### Summary of formation energy and density for crystals of space group Fddd

Listed here are 10 crystals of space group Fddd with their formation energy and density, all calculated at the PBE level using VASP.

```
crystal     formation energy (eV/atom)  density (g/cm³)
Na2SO4                           −1.82            2.562
K2NbAgS4                         −1.02            2.915
K2Li2GeSe4                       −0.99            3.226
Rb2Pd3S4                         −0.74            4.388
Al2Ru                            −0.70            6.112
LiAuS                            −0.74            6.730
VSn2                             −0.05            7.780
ZrSn2                            −0.43            7.861
HfSi2                            −0.51            8.023
LiAuO                            −0.94            9.166
```

The formation energy generally follows the density: where one is higher, the other is usually higher. The tendency does not hold for LiAuO against Al2Ru: the density is higher for LiAuO (9.166 g/cm³ against 6.112 g/cm³), whereas its formation energy is lower (−0.94 eV/atom against −0.70 eV/atom). Of the crystals listed, 4 contain sulfur. Their mean formation energy is −1.08 eV/atom, compared with −0.60 eV/atom for the rest.